This table gives calculated values of the minimum optical phonon frequency, elastic constant C11 and elastic constant C12 for 18 crystals that contain indium. All calculations were carried out with MACE-MPA-0 in MACE.

| crystal | min. optical phonon at Γ (cm⁻¹) | C11 (GPa) | C12 (GPa) |
|---|---|---|---|
| Ca2InAuO4 (P4/mmm) | -132.18 | 216.15 | 159.1 |
| Sc2AlInN4 (I4/mmm) | -167.10 | 337.82 | 128.4 |
| YGaInN3 (P3m1) | 34.78 | 234.64 | 127.5 |
| Sc2TiInO6 (R3) | 141.84 | 247.12 | 127.2 |
| ZnIn2SnO6 (R3) | 102.51 | 248.42 | 126.1 |
| ScInPdPt (F-43m) | 76.71 | 126.34 | 116.3 |
| LiInPb2O6 (P-31m) | 47.37 | 215.93 | 102.9 |
| Zr2InBiTe2 (P-4m2) | 58.50 | 111.36 | 83.7 |
| Nb6InSi (Pm-3) | 77.30 | 269.33 | 81.4 |
| Al3In3AsP5 (P3m1) | 38.83 | 124.05 | 60.4 |
| InSb2P3 (P-6m2) | 57.36 | 54.28 | 59.7 |
| Sc6ZnInC2 (P4/mmm) | 97.93 | 185.87 | 49.5 |
| Ga2In3AsP4 (R3m) | 40.06 | 113.43 | 45.4 |
| In7As6P (R3m) | 23.47 | 90.27 | 40.3 |
| AlInCu2S4 (P-3m1) | 15.74 | 77.00 | 37.5 |
| GaIn6Sb7 (R3) | 48.32 | 72.64 | 29.4 |
| InAg3O2 (R-3m) | 25.62 | 30.43 | 27.2 |
| LiInAsCl (R3m) | 63.74 | 58.06 | 22.1 |

Crystals with a higher elastic constant C11 tend to have a higher elastic constant C12 as well, although the trend is not perfect. Nb6InSi and Ca2InAuO4 go against this tendency. The elastic constant C11 is higher for Nb6InSi (269.33 GPa) than for Ca2InAuO4 (216.15 GPa), whereas the elastic constant C12 of Nb6InSi, 81.4 GPa, is lower than that of Ca2InAuO4, 159.1 GPa. The highest elastic constant C12 here is that of Ca2InAuO4, 159.1 GPa, and the lowest is found for LiInAsCl, 22.1 GPa. A similar elastic constant C11 does not imply a similar elastic constant C12. For ScInPdPt and Al3In3AsP5 the elastic constants C11 are 126.34 GPa and 124.05 GPa, whereas the elastic constants C12 are 116.3 GPa and 60.4 GPa. When reading the phonon frequencies, treat any negative value as an imaginary frequency. Such a frequency indicates that this form of the structure is not stable.